## Change in volume per atom and distance to the site's neighbours of zinc-doped crystals: calculated values

Below, 8 zinc-doped crystals are listed together with their change in volume per atom and distance to the site's neighbours, which were obtained from GFN1-xTB calculations in tblite 0.8.0.

| crystal | crystal structure | defect | change in volume (%) | mean distance to neighbours (Å) |
|---|---|---|---|---|
| GaP | I-4m2 | Zn-doped, +1.2% biaxial strain in the (001) plane, cell of 32 atoms | 0.296 | 2.51 |
| GaIn4P5 | R3m | Zn-doped, cell of 30 atoms | -0.368 | 2.51 |
| Al6As5P | Cm | Zn-doped, cell of 36 atoms | 0.747 | 2.54 |
| Al5SbAs2P2 | R3m | Zn-doped, cell of 30 atoms | 0.412 | 2.54 |
| Al4Ga4SbAs7 | Pm | Zn-doped, cell of 32 atoms | 0.266 | 2.54 |
| Al5Ga2As7 | C2 | Zn-doped, cell of 28 atoms | 0.241 | 2.55 |
| AlGa2As2P | I-4m2 | Zn-doped, cell of 30 atoms | 0.867 | 2.55 |
| Rh | fcc | Zn-doped, cell of 27 atoms | -0.205 | 2.68 |

No clear relation between the change in volume per atom and the distance to the site's neighbours is seen in this table.